## Maximum atomic spin moment and density of states near the Fermi level computed for point defects in crystals that contain nickel

The following data cover 11 point defects in crystals that contain nickel. For each crystal they give the maximum atomic spin moment and density of states near the Fermi level, calculated with SCAN in VASP 6.6.1. The geometries used here come from an earlier relaxation with PBEsol.

```
crystal	crystal structure	defect	max. spin moment of an atom (μB)	DOS within 0.4 eV of the Fermi level (states/eV per atom)
Al4Co2NiAg	Pmmm	25% Au	1.3	0.29
Al2CoNi3	P4mm	Al-on-Ni antisite (site 1 of 3), cell of 24 atoms	1.5	0.51
Fe3Ni8Pt	Pmmm	12.5% Co	3.2	0.52
FeNi3	Cu3Au type	25% Zn	3.1	0.53
MnCo4Ni3	P-4m2	25% Fe	3.4	0.78
NiPd	WC type	Ni vacancy, cell of 35 atoms	1.2	0.80
CoNiCu	I4mm	Co vacancy, cell of 26 atoms	2.0	0.80
LaNi5	P6/mmm	25% K	0.5	0.82
ZnNi3	Cu3Au type	25% Cu	0.5	0.86
TiNi4Mo	F-43m	Ti vacancy, cell of 23 atoms	0.8	1.06
Ti2Ni	antifluorite	Pt-doped, cell of 24 atoms	0.6	1.18
```

- The data show a tendency for the maximum atomic spin moment and the density of states near the Fermi level to move in opposite directions. A crystal with a larger maximum atomic spin moment mostly has a lower density of states near the Fermi level.
- One exception concerns MnCo4Ni3 with 25% Fe and Al4Co2NiAg with 25% Au. Of the two, MnCo4Ni3 with 25% Fe has the larger maximum atomic spin moment, at 3.4 μB compared with 1.3 μB. Its density of states near the Fermi level of 0.78 states/eV per atom is nevertheless higher than the 0.29 states/eV per atom found for Al4Co2NiAg with 25% Au.
- The comparison of FeNi3 with 25% Zn with the Al-on-Ni antisite in Al2CoNi3 gives a further counterexample. Although FeNi3 with 25% Zn has a larger maximum atomic spin moment than the Al-on-Ni antisite in Al2CoNi3 (3.1 μB against 1.5 μB), its density of states near the Fermi level is higher (0.53 states/eV per atom against 0.51 states/eV per atom).